The table below lists the minimum direct gaps of 7 crystals of three elements, calculated with optB88-vdW in SIESTA. The structures used here are those obtained from a relaxation with PBE. The mean atomic mass is derived from the formula alone and does not come from the calculations.

\begin{tabular}{lrr}
\hline
crystal & mean atomic mass (u) & minimum direct gap (eV) \\
\hline
Al3P3N8 (R-3m) & 20.42 & 0.59 \\
CuAgBr2 (P3m1) & 82.81 & 0.67 \\
Zn5Se4S (R3m) & 67.48 & 1.29 \\
Al5GaP6 (P31m) & 32.54 & 2.22 \\
MgSiN2 (Pna2\_1) & 20.10 & 4.59 \\
Al2SiO5 (P-1) & 20.26 & 5.48 \\
Al2SiO5 (C2/c) & 20.26 & 5.50 \\
\hline
\end{tabular}

The largest minimum direct gap in the table belongs to Al2SiO5 (C2/c), at 5.50 eV. The smallest belongs to Al3P3N8, at 0.59 eV. A higher mean atomic mass generally goes together with a smaller minimum direct gap in this table. Comparing Zn5Se4S with Al3P3N8 gives a counterexample. The mean atomic mass is higher for Zn5Se4S (67.48 u against 20.42 u), while the minimum direct gap is larger (1.29 eV against 0.59 eV). Although the mean atomic mass is almost identical for Al3P3N8 and MgSiN2, at 20.42 u and 20.10 u, their minimum direct gap differs markedly: 0.59 eV against 4.59 eV. Taking the 3 crystals that contain silicon as a group gives a mean minimum direct gap of 5.19 eV, compared with 1.19 eV for the rest of the table.